Calculated defect formation energy and maximum shift of a host atom for copper interstitials in crystals that contain germanium

This table holds defect formation energy and maximum shift of a host atom of 9 copper interstitials in crystals that contain germanium. Each value is a SevenNet-0 result from SevenNet 0.13.0.

```
crystal  crystal structure                             defect  defect formation energy (eV)  max. shift of a host atom (Å)
BaAlGeF             P4/nmm  Cu interstitial, cell of 33 atoms                         1.047                          0.569
Ge3N4               P6_3/m  Cu interstitial, cell of 29 atoms                         2.264                          0.217
Si5GeC6               P3m1  Cu interstitial, cell of 49 atoms                         3.595                          0.133
SiGe                 P-3m1  Cu interstitial, cell of 37 atoms                         0.756                          0.070
Si7Ge5                  Cm  Cu interstitial, cell of 25 atoms                         0.677                          0.059
Si3Ge2                C2/m  Cu interstitial, cell of 31 atoms                         0.725                          0.057
Ge                 diamond  Cu interstitial, cell of 33 atoms                         0.778                          0.056
Si2Ge                 Imm2  Cu interstitial, cell of 31 atoms                         0.659                          0.048
Si7Ge3                 R3m  Cu interstitial, cell of 31 atoms                         0.664                          0.046
```

The table shows a tendency: a larger maximum shift of a host atom goes mostly with a higher defect formation energy. The tendency does not always hold. For the Cu interstitial in BaAlGeF, the maximum shift of a host atom is larger than for the Cu interstitial in Si5GeC6 (0.569 Å against 0.133 Å), and still its defect formation energy is lower (1.047 eV against 3.595 eV).

Also against the tendency: the Cu interstitial in Si7Ge5 has a larger maximum shift of a host atom than the Cu interstitial in Ge (0.059 Å and 0.056 Å), while its defect formation energy is lower (0.677 eV and 0.778 eV). The defect formation energy ranges from 0.659 eV for the Cu interstitial in Si2Ge to 3.595 eV for the Cu interstitial in Si5GeC6.

All defects here are neutral, and atoms are exchanged with the pure elements.